## Calculated formation energy and mean nearest-neighbour distance for crystals that contain nitrogen

We calculated the formation energy and mean nearest-neighbour distance of 10 crystals that contain nitrogen with PET-MAD-S 1.6+D3(BJ), using UPET. The results are shown in the table below. The mean atomic mass is not a result of the calculations. It follows directly from the chemical formula. Calculations of this kind do not tell us whether all of these crystals can actually be made. Some of them exist only on paper.

\begin{tabular}{lrrrr}
\hline
crystal & structure & formation energy (eV/atom) & mean nearest-neighbour distance (Å) & mean atomic mass (u) \\
\hline
Al2GaBN4 & I-42m & -1.212 & 1.718 & 24 \\
AlB7N8 & Imm2 & -1.151 & 1.474 & 13 \\
ScInPN & R3m & -0.859 & 2.261 & 51 \\
Sc2GaN3 & Immm & -1.593 & 2.157 & 34 \\
YGaInN3 & Cc & -0.872 & 2.031 & 53 \\
InAlN2 & R3m & -0.801 & 1.947 & 42 \\
ScGaIn2N4 & Cm & -0.704 & 2.031 & 50 \\
YGaN2 & P3m1 & -1.071 & 2.015 & 47 \\
Ga2InN3 & Cm & -0.477 & 1.969 & 49 \\
Ga3AlN4 & Cm & -0.965 & 1.917 & 37 \\
\hline
\end{tabular}

As a rule, crystals with a higher formation energy also have a higher mean atomic mass, though the rule does not hold in every case. Ga2InN3 does not follow this pattern. Its formation energy of -0.477 eV/atom is higher than the -0.872 eV/atom of YGaInN3, yet its mean atomic mass, 49 u, is lower than that of YGaInN3 (53 u). We find another exception in AlB7N8 and Sc2GaN3. Although the formation energy is higher for AlB7N8 (-1.151 eV/atom) than for Sc2GaN3 (-1.593 eV/atom), the mean atomic mass of AlB7N8, 13 u, is lower than that of Sc2GaN3, which is 34 u. The crystal with the highest formation energy is Ga2InN3 (-0.477 eV/atom), and the one with the lowest formation energy is Sc2GaN3 (-1.593 eV/atom).